Effective hole mass, volume per atom and Poisson's ratio of crystals that contain arsenic

The table below lists the effective hole mass, volume per atom and Poisson's ratio of 10 crystals that contain arsenic, all calculated with HSE06 in the unnamed code.

```
crystal	structure	hole mass (mₑ)	volume per atom (Å³)	Poisson's ratio
Al2GaSbAs2	P3m1	0.21	24.988	0.25
AsNO	I2_12_12_1	2.28	15.060	0.21
ZnGa2SiAs4	I-42m	0.20	22.302	0.24
Al5InAs6	C222	0.24	23.750	0.26
GaB2SbAs2	P3m1	0.19	18.019	0.19
Al2B4Sb2As3P	Cm	0.27	17.741	0.20
MgSiSbAs	I2_12_12_1	0.21	26.550	0.29
ZnAl2SiAs4	I-42m	0.27	22.311	0.25
ZnAlGaSiAs4	I-4	0.23	22.308	0.24
MgAs2O6	C2/m	2.59	12.563	0.21
```

Where the Poisson's ratio is higher, the volume per atom is usually larger too. One pair that goes against it is MgAs2O6 and GaB2SbAs2. Although MgAs2O6 has the higher Poisson's ratio, 0.21 compared with 0.19, its volume per atom of 12.563 Å³ is smaller than the 18.019 Å³ of GaB2SbAs2. A mean Poisson's ratio of 0.26 for the 4 crystals that contain silicon stands against 0.22 for all the others. At the top stands MgSiSbAs, whose Poisson's ratio of 0.29 is the highest in the table. At the other end lies GaB2SbAs2, at 0.19.